### Calculated distance to the site's neighbours and change in volume per atom for point defects in crystals that contain bromine

Below are the distance to the site's neighbours and change in volume per atom of 19 point defects in crystals that contain bromine. We calculated them with PBEsol, using the unnamed code.

| crystal | crystal structure | defect | mean distance to neighbours (Å) | change in volume (%) |
|---|---|---|---|---|
| YCd2BiBr2O4 | Pm | 25% S | 2.50 | -2.726 |
| K2AuBr4 | P4/mmm | Ca-doped, cell of 28 atoms | 3.07 | -2.167 |
| Cs2SeBr6 | Fm-3m | Ca-doped, cell of 36 atoms | 3.61 | -2.158 |
| YBi2BrO4 | P4/mmm | Se-doped, cell of 32 atoms | 3.60 | -1.326 |
| Cs3RbI2Br2 | R-3m | Se-doped, cell of 32 atoms | 3.69 | -0.929 |
| Ag2IBrO8 | I-4 | 25% Cd | 2.50 | -0.592 |
| NaLiAu2I2Br4 | P1 | 16.7% Se | 2.62 | -0.400 |
| CsGeBr3 | R3m | Sb-doped, cell of 35 atoms | 2.80 | -0.347 |
| LaBr2Cl | Pm | 25% Ca | 3.04 | 0.034 |
| Ti2BrN | P-6m2 | O-doped, −1% biaxial strain in the (0001) plane, cell of 36 atoms | 2.21 | 0.083 |
| AlAuAsBr | Cc | Ga-doped, cell of 32 atoms | 2.66 | 0.367 |
| KZn2BBr2O3 | R32 | S-doped, cell of 36 atoms | 1.86 | 0.404 |
| Rb2IBrO6 | R3m | 4.17% N | 1.91 | 0.448 |
| K2BrClO6 | R3m | I-doped, cell of 40 atoms | 1.83 | 0.632 |
| Cd2AsBr | P3m1 | Sb-doped, cell of 36 atoms | 2.62 | 0.758 |
| Cs3Rb3IBr2Cl3 | Cmm2 | Te-doped, cell of 36 atoms | 3.91 | 1.015 |
| K4BrCl3 | R-3m | Sr-doped, +1% biaxial strain in the (0001) plane, cell of 32 atoms | 2.92 | 1.387 |
| Cd2H2BrClO2 | P3m1 | Te-doped, cell of 32 atoms | 2.86 | 1.813 |
| K2Na3Br5 | I4/mmm | Cs-doped, cell of 50 atoms | 3.36 | 1.814 |

There is no clear link between change in volume per atom and distance to the site's neighbours in this table. Of all the crystals here, Te-doped Cs3Rb3IBr2Cl3 has the largest distance to the site's neighbours: 3.91 Å. At the other end sits I-doped K2BrClO6, with 1.83 Å.